**Distance to the site's neighbours and change in volume per atom for a set of point defects in crystals that contain arsenic**

The table below lists the distance to the site's neighbours and change in volume per atom of 7 point defects in crystals that contain arsenic. All values were calculated with r2SCAN+D3(BJ) in the unnamed code.

\begin{tabular}{lrrrr}
\hline
crystal & crystal structure & defect & mean distance to neighbours (Å) & change in volume (\%) \\
\hline
As2Te3 & C2/m & 8.33\% Bi & 2.965 & -2.593 \\
Al2AsP & P3m1 & C-doped, cell of 48 atoms & 2.025 & -2.136 \\
InHgAsSe & R3m & Ti-doped, cell of 28 atoms & 2.494 & -1.015 \\
KHgAs & P6\_3/mmc & Ga-doped, cell of 24 atoms & 2.478 & -0.403 \\
Nb6AsP5 & C2 & Ti-doped, cell of 60 atoms & 2.515 & -0.134 \\
Ga2AgAsSe2 & I-4m2 & Ge-doped, cell of 30 atoms & 2.509 & 0.935 \\
ZnGeAs2 & I-42d & In-doped, cell of 40 atoms & 2.583 & 1.007 \\
\hline
\end{tabular}

The change in volume per atom ranges from -2.593 % for As2Te3 with 8.33% Bi to 1.007 % for In-doped ZnGeAs2. The distance to the site's neighbours and the change in volume per atom appear to vary independently of each other within this set.